The table lists band gaps for 10 crystals that contain gallium, calculated with PBE+D3 in CP2K. Structures were relaxed beforehand with PBEsol. Only the mean atomic mass is not computed here. It is derived from the formula.

```
crystal,structure,band gap (eV),mean atomic mass (u)
LaGaO3,Pnma,3.7,51.33
AlGaO3,Cm,3.2,28.94
Ga3AlN4,Pm,2.4,36.52
AlGa7P8,P-4m2,1.6,47.68
AlGaAg2S4,I-4,1.5,55.09
Al4GaIn3As2P6,Pm,1.0,53.61
Sr2Ga2HgO6,R-3m,0.7,55.57
AlGaIn2Se6,P-6m2,0.0,80.02
GaIn4As3P2,R3m,0.0,81.57
GaInSbN,Pmn2_1,0.0,80.08
```

Averaged over the 4 crystals that contain indium, the band gap is 0.2 eV, against 2.2 eV for the remaining ones. The band gap tends to fall as the mean atomic mass rises, with some exceptions. The comparison between LaGaO3 and Ga3AlN4 breaks the pattern. The mean atomic mass is 51.33 u for LaGaO3 and 36.52 u for Ga3AlN4, but the band gap of LaGaO3, 3.7 eV, is larger than the 2.4 eV found for Ga3AlN4.